We calculate the maximum shift of a host atom and density of states near the Fermi level of 14 point defects in crystals that contain selenium with rVV10 in the unnamed code and collect the values in the table below.

| crystal | crystal structure | defect | max. shift of a host atom (Å) | DOS within 0.4 eV of the Fermi level (states/eV per atom) |
|---|---|---|---|---|
| Hf4TiSe10 | P-3m1 | Ti vacancy, cell of 59 atoms | 0.72 | 0.11 |
| ZrHfTe2Se2 | P2/m | Kr interstitial, cell of 25 atoms | 1.58 | 0.21 |
| MnSb2Se4 | C2/m | Se vacancy (site 4 of 4), cell of 27 atoms | 0.35 | 0.22 |
| TaWSe2S2 | P3m1 | S interstitial, cell of 25 atoms | 1.27 | 0.32 |
| WMo3Te6Se2 | – | W-on-Te antisite (site 5 of 6), sheet, cell of 24 atoms | 0.18 | 0.32 |
| Mo4Te5Se3 | Pm | Mo vacancy (site 2 of 4), cell of 23 atoms | 0.69 | 0.33 |
| Pt5Te2Se8 | P-3m1 | Pt vacancy (site 2 of 3), cell of 44 atoms | 0.20 | 0.34 |
| HfPtTe2Se2 | P3m1 | Te interstitial, cell of 25 atoms | 0.34 | 0.38 |
| Zr2TiSe4S2 | P3m1 | Se vacancy (site 4 of 4), cell of 35 atoms | 0.04 | 0.44 |
| TaWSeS3 | P3m1 | Cu interstitial, cell of 37 atoms | 0.23 | 0.46 |
| TaMoSe4 | Cm | Mo vacancy, cell of 35 atoms | 0.48 | 0.47 |
| Zr3TiTe7Se | P3m1 | Se-on-Te antisite (site 7 of 7), cell of 36 atoms | 0.13 | 0.47 |
| NbW3Se8 | P-6m2 | W vacancy (site 2 of 2), cell of 35 atoms | 0.04 | 0.50 |
| PdSe2 | Pa-3 | Pd-on-Se antisite, cell of 24 atoms | 0.16 | 0.62 |

In most pairs of crystals, the one with the higher density of states near the Fermi level has the smaller maximum shift of a host atom. The Mo vacancy in TaMoSe4 and the W-on-Te antisite in WMo3Te6Se2 go against this tendency: the Mo vacancy in TaMoSe4 has the higher density of states near the Fermi level (0.47 states/eV per atom against 0.32 states/eV per atom), yet its maximum shift of a host atom is larger (0.48 Å against 0.18 Å). The tendency fails again for the Pd-on-Se antisite in PdSe2 against the Se vacancy in Zr2TiSe4S2. With 0.62 states/eV per atom, the Pd-on-Se antisite in PdSe2 has a higher density of states near the Fermi level than the Se vacancy in Zr2TiSe4S2 with 0.44 states/eV per atom, while its maximum shift of a host atom, 0.16 Å, is larger than the 0.04 Å of the Se vacancy in Zr2TiSe4S2. We split the table: the 3 crystals that contain hafnium average 0.88 Å in maximum shift of a host atom, the others 0.34 Å.